### Table of maximum atomic spin moment and surface energy for films with (010) faces that contain platinum

The data set covers 9 films with (010) faces that contain platinum. For each of them the maximum atomic spin moment and surface energy were calculated in VASP 6.6.1 with PBEsol, and the results are listed in the table.

| crystal | crystal structure | film | max. spin moment of an atom (μB) | surface energy (J/m²) |
|---|---|---|---|---|
| Fe3NiPdPt(010) | Amm2 | 5.5 Å | 3.09 | 2.43 |
| Fe2Co2NiPt(010) | Amm2 | 3.6 Å | 2.90 | 2.66 |
| CoNiPt(010) | Imm2 | 3.6 Å | 1.96 | 2.52 |
| CoPt2Rh(010) | C2/m | 6.7 Å | 2.04 | 2.41 |
| Co3PdPt2O6(010) | C2/m | 4.2 Å | 1.53 | 1.81 |
| Al3CoNiPt(010) | Amm2 | 4.1 Å | 0.00 | 1.86 |
| CoNi2Pt2(010) | Imm2 | 3.6 Å | 2.06 | 2.34 |
| NiCu2Pt(010) | C2/m | 6.6 Å | 0.59 | 2.28 |
| CoCu5Pt(010) | Cm | 5.2 Å | 1.80 | 2.00 |

A higher surface energy mostly goes together with a larger maximum atomic spin moment in this set, with some exceptions. One departure from this trend is CoNiPt(010): its surface energy of 2.52 J/m² is higher than that of CoNi2Pt2(010) (2.34 J/m²), yet its maximum atomic spin moment, 1.96 μB, is smaller than the 2.06 μB of CoNi2Pt2(010).